### Calculated ionisation energy, band gap and electron affinity for films that contain sulfur

We ran rVV10 calculations in VASP 6.6.1 for 7 films that contain sulfur, and the table shows the resulting ionisation energy, band gap and electron affinity. We started from structures that had been relaxed with PBEsol.

| crystal | crystal structure | film | ionisation energy (eV) | band gap (eV) | electron affinity (eV) |
|---|---|---|---|---|---|
| BaPbS2(11-20) | R-3m | 8.7 Å | 4.1 | 1.9 | 2.2 |
| RbLaS2(11-20) | R-3m | 8.5 Å | 4.5 | 2.5 | 2.0 |
| CoSbS(100) | Pmn2_1 | 3.6 Å | 4.9 | 0.2 | 4.6 |
| In2CS(11-20) | P3m1 | 7.6 Å | 5.1 | 0.4 | 4.7 |
| MgS2(11-20) | R-3m | 9.8 Å | 5.1 | 1.1 | 4.0 |
| SnS(010) | Pnma | 4.0 Å | 5.2 | 1.2 | 4.1 |
| Zn3Hg2S5(11-20) | R3m | 7.8 Å | 6.0 | 1.4 | 4.5 |

Among the crystals in the table, In2CS(11-20) has the largest electron affinity at 4.7 eV, and RbLaS2(11-20) has the smallest at 2.0 eV. Crystals with a larger band gap tend to have a smaller electron affinity, though not in every case. The trend does not hold for Zn3Hg2S5(11-20) and MgS2(11-20). Zn3Hg2S5(11-20) has a larger band gap than MgS2(11-20) (1.4 eV and 1.1 eV). Its electron affinity of 4.5 eV is still larger than the 4.0 eV of MgS2(11-20).